For 6 crystals of space group P3m1 we tabulate the density of states near the Fermi level, Fermi velocity and bulk modulus. These are computed results, obtained with PBE using VASP 6.6.1.

| crystal | DOS within 0.2 eV of the Fermi level (states/eV per atom) | mean Fermi velocity (×10⁵ m/s) | bulk modulus (GPa) |
|---|---|---|---|
| TaVC | 0.4 | 2.58 | 233.8 |
| InAgSn | 0.4 | 9.66 | 48.8 |
| AlNiCu2 | 0.5 | 4.98 | 134.6 |
| AlMoN2 | 0.8 | 2.27 | 206.9 |
| TiAlIr | 1.0 | 2.54 | 161.9 |
| CoNiPd | 1.3 | 2.92 | 184.0 |

As a general trend, a crystal with a higher Fermi velocity tends to have a lower bulk modulus. The trend does not hold for TaVC and AlMoN2. Although the Fermi velocity of TaVC is higher (2.58 ×10⁵ m/s against 2.27 ×10⁵ m/s), its bulk modulus of 233.8 GPa is higher than the 206.9 GPa of AlMoN2. The bulk modulus ranges from 48.8 GPa for InAgSn up to 233.8 GPa for TaVC.